### Crystals that contain tantalum: volume per atom and density

Listed below are the volume per atom and density of 8 crystals that contain tantalum. All values were obtained from calculations with PBE in the unnamed plane-wave code.

| crystal | structure | volume per atom (Å³) | density (g/cm³) |
|---|---|---|---|
| LiTa2O5 | P-62m | 14.08 | 6.6 |
| TaBe | Fd-3m | 14.39 | 11.0 |
| Ta2NbO4 | Amm2 | 16.04 | 7.7 |
| TaRu2 | fluorite | 17.83 | 11.9 |
| TaTe2H | I4mm | 20.86 | 8.7 |
| TaAl3O | P6/mmm | 20.97 | 4.4 |
| Ta2Tl | cubic Laves | 21.03 | 14.9 |
| Li3Ta2Sb3 | Pm-3m | 21.84 | 7.1 |

In this set, the density is highest for Ta2Tl and lowest for TaAl3O, with values of 14.9 g/cm³ and 4.4 g/cm³. No clear relation between the density and the volume per atom is seen in this table. The density is obtained as the mean atomic mass divided by the volume per atom. With the mass in u and the volume in Å³, the quotient is multiplied by 1.6605 to give g/cm³. A mean density of 6.2 g/cm³ is found for the 3 crystals that contain oxygen, compared with 10.7 g/cm³ for the rest.

Slightly too large volumes, and therefore slightly too low densities, are usual for PBE.